## Crystals of space group Pmmm that contain phosphorus and their computed density and lattice parameter a

Here we have 11 crystals of space group Pmmm that contain phosphorus. Their density and lattice parameter a were computed with PET-OMAD-S, using UPET. The mean atomic mass in the table is not a calculated result: it follows directly from the chemical formula.

```
crystal     density (g/cm³)  mean atomic mass (u)  a (Å)
Al2AsP                3.910                  40.0   3.60
LiYZnP2               4.571                  44.6   3.74
CaZn2SbP              4.857                  64.7   3.77
LiYInP2               4.865                  54.5   3.78
LiYAgP2               5.292                  53.1   3.79
GaIn3P4               5.577                  67.3   3.79
LiYAuP2               7.082                  71.0   3.85
LiLaPbP2              6.402                  83.0   3.94
Tl2Pt10AsP           18.098                 176.1   3.99
LiLaGeP2              4.984                  56.1   3.99
LiLaSnP2              5.284                  65.3   4.05
```

At one end of the lattice parameter a range we find LiLaSnP2 with 4.05 Å, and at the other end Al2AsP with 3.60 Å. If you compare crystals two at a time, the one with the higher density mostly also has the larger lattice parameter a. The tendency does not hold for LiYAuP2 and LiLaSnP2. The density is 7.082 g/cm³ for LiYAuP2 and 5.284 g/cm³ for LiLaSnP2, while the lattice parameter a is 3.85 Å and 4.05 Å respectively, so the lattice parameter a of LiYAuP2 is smaller. Likewise, when we compare GaIn3P4 with LiLaGeP2, we see a higher density for GaIn3P4 (5.577 g/cm³ vs. 4.984 g/cm³) together with a smaller lattice parameter a (3.79 Å vs. 3.99 Å). Among the crystals that contain lanthanum, 3 in number, the mean lattice parameter a is 3.99 Å. For the other crystals it is 3.79 Å.